# Overview of minimum optical phonon frequency, lattice parameter c and maximum zone-centre phonon frequency without LO shift in crystals of space group I-42m that contain oxygen

We ran r2SCAN calculations in the unnamed plane-wave code for 7 crystals of space group I-42m that contain oxygen, and the table shows the resulting minimum optical phonon frequency, lattice parameter c and maximum zone-centre phonon frequency without LO shift.

```
crystal	min. optical phonon at Γ (cm⁻¹)	c (Å)	max. phonon at Γ, no LO shift (cm⁻¹)
YScAl2O6	-239	7.301	826
Rb3NbO8	42	7.966	911
SrZrAl2O6	-233	7.487	769
SrHfAl2O6	-236	7.472	772
Zr2TiSnO8	89	10.444	731
SrTiAl2O6	-320	7.301	808
Zr3HfO8	73	10.444	709
```

The minimum optical phonon frequency spans from -320 cm⁻¹ for SrTiAl2O6 up to 89 cm⁻¹ for Zr2TiSnO8. On the whole, minimum optical phonon frequency and lattice parameter c rise together here: a higher minimum optical phonon frequency usually comes with a larger lattice parameter c.

Averaged over the 4 crystals that contain aluminium, the minimum optical phonon frequency is -257 cm⁻¹. For the remaining crystals it is 68 cm⁻¹. In the series SrTiAl2O6 -320 cm⁻¹, SrZrAl2O6 -233 cm⁻¹, SrHfAl2O6 -236 cm⁻¹, only one element changes, moving down its group, but the minimum optical phonon frequency does not move in one direction throughout. Some entries in the phonon table may be negative. These are imaginary frequencies, and their presence means that the structure is not stable in this form. These calculations cover properties, not whether a crystal can be made, and some of the crystals listed are purely hypothetical.